### Crystals that contain silicon: mean nearest-neighbour distance, formation energy and density

We calculated mean nearest-neighbour distance, formation energy and density for 11 crystals that contain silicon. The method was PET-OMAD-S. The program was UPET. The results are listed below.

| crystal | structure | mean nearest-neighbour distance (Å) | formation energy (eV/atom) | density (g/cm³) |
|---|---|---|---|---|
| Mg3Si2GeN6 | P31m | 1.8037 | -0.81 | 3.52 |
| HfTaSi | Fmmm | 2.6466 | -0.71 | 12.72 |
| Li2HgSiSe4 | Ama2 | 2.3763 | -0.71 | 4.86 |
| Pt2Si | P-62m | 2.4165 | -0.67 | 16.16 |
| Zr2SiGe | Immm | 2.7306 | -0.65 | 6.51 |
| HfTiSiGe | Pmm2 | 2.6230 | -0.53 | 8.27 |
| Ge2SiN4 | R3m | 1.8662 | -0.45 | 5.80 |
| Zn2SiSnAs4 | I-4 | 2.4258 | -0.15 | 5.17 |
| Si3Ge5 | Pm | 2.3971 | 0.01 | 4.30 |
| Si4GeC | Imm2 | 2.1752 | 0.22 | 3.22 |
| Si4Ge3Sn2C3 | P3m1 | 2.1319 | 0.40 | 4.82 |

The mean nearest-neighbour distance ranges from 1.8037 Å for Mg3Si2GeN6 to 2.7306 Å for Zr2SiGe. Where the mean nearest-neighbour distance is larger, the density is usually higher too. Si3Ge5 and Ge2SiN4 are one exception to this. The mean nearest-neighbour distance of Si3Ge5 is larger (2.3971 Å against 1.8662 Å). Its density is lower (4.30 g/cm³ against 5.80 g/cm³). Compare Pt2Si with Zn2SiSnAs4. Their mean nearest-neighbour distances nearly match, at 2.4165 Å and 2.4258 Å. Their densities do not, at 16.16 g/cm³ and 5.17 g/cm³.